Calculations with PBEsol in VASP 6.6.1 give the density of states near the Fermi level and distance to the site's neighbours shown here. The set holds 9 nitrogen-doped crystals that contain oxygen.

```
crystal,crystal structure,defect,DOS within 0.4 eV of the Fermi level (states/eV per atom),mean distance to neighbours (Å)
InCu3O2,R-3m,"N-doped, cell of 24 atoms",0.18,1.816
CuO,P4_2/mmc,"N-doped, cell of 32 atoms",0.54,1.889
PtRuO4,Cmmm,"N-doped, cell of 24 atoms",0.53,1.912
IrO2,P4_2/mnm,"N-doped, cell of 24 atoms",0.45,1.923
OsO2,P4_2/mnm,"N-doped, cell of 24 atoms",0.57,1.939
Ba2TiNbO6,P4/mmm,"N-doped, cell of 40 atoms",0.19,1.939
Ag5Pb2O6,P-31m,"N-doped, cell of 26 atoms",0.09,2.148
In2CO,P-6m2,"N-doped, cell of 32 atoms",0.06,2.319
Sr3AlO,Pm-3m,"N-doped, cell of 40 atoms",0.72,2.532
```

Compare the two ends. N-doped Sr3AlO shows the largest distance to the site's neighbours, 2.532 Å. N-doped InCu3O2 shows the smallest distance to the site's neighbours, 1.816 Å. Knowing the density of states near the Fermi level of a crystal here does not help predict its distance to the site's neighbours.